Calculated values of lattice parameter a and minimum direct gap for crystals with the half-Heusler structure

The table lists the lattice parameter a and minimum direct gap of 9 crystals with the half-Heusler structure, calculated with MS2 in GPAW 26.7.0. The mean atomic mass was not calculated but followed directly from the formula of each crystal.

| crystal | mean atomic mass (u) | a (Å) | minimum direct gap (eV) |
|---|---|---|---|
| LiAlC | 15 | 4.8992 | 3.676 |
| TiRhAs | 75 | 5.8463 | 1.717 |
| NbRhGe | 89 | 5.9185 | 1.173 |
| HfRhAs | 119 | 6.0199 | 0.479 |
| HfNiSn | 119 | 6.0340 | 1.133 |
| HfPtSi | 134 | 6.0441 | 2.161 |
| ZrRhAs | 90 | 6.0527 | 1.449 |
| NbRhSn | 105 | 6.1390 | 1.100 |
| NbRhPb | 134 | 6.2175 | 1.238 |

The lattice parameter a ranged from 4.8992 Å for LiAlC to 6.2175 Å for NbRhPb. A tendency was seen for the mean atomic mass to be higher in crystals with a larger lattice parameter a. Compared with HfRhAs, ZrRhAs had a larger lattice parameter a (6.0527 Å against 6.0199 Å) but a lower mean atomic mass (90 u against 119 u), contrary to the trend. The mean lattice parameter a was 6.0323 Å among the 6 crystals that contain rhodium and 5.6591 Å among those that did not.